**A survey of ionisation energy, electron affinity and band gap in films with (010) faces**

The 7 films with (010) faces in the table below are compared by their ionisation energy, electron affinity and band gap. Every entry is a calculated value, obtained with LDA as implemented in PySCF 2.15.1. The crystal structures used here had previously been relaxed with PBEsol.

| crystal | crystal structure | film | ionisation energy (eV) | electron affinity (eV) | band gap (eV) |
|---|---|---|---|---|---|
| AlIn2SbAs2(010) | Imm2 | 4.3 Å | 4.97 | 4.03 | 0.938 |
| Ge2Sb2Te5(010) | Cm | 6.0 Å | 4.60 | 4.12 | 0.478 |
| GeSn4Te2S3(010) | R3m | 6.2 Å | 4.79 | 4.31 | 0.483 |
| Ge2SeS(010) | Cm | 7.7 Å | 5.28 | 4.49 | 0.795 |
| Ge2SnTe2Se(010) | Cm | 6.3 Å | 4.80 | 4.49 | 0.309 |
| Si2GeN4(010) | P2_1/m | 4.4 Å | 6.30 | 5.67 | 0.629 |
| GeSnO4(010) | Cmmm | 6.6 Å | 8.21 | 7.04 | 1.171 |

Broadly speaking, ionisation energy and band gap increase together in this table. The tendency does not hold everywhere. For Si2GeN4(010), the ionisation energy is 6.30 eV, above the 4.97 eV of AlIn2SbAs2(010), but the band gap of Si2GeN4(010), 0.629 eV, is smaller than that of AlIn2SbAs2(010), 0.938 eV.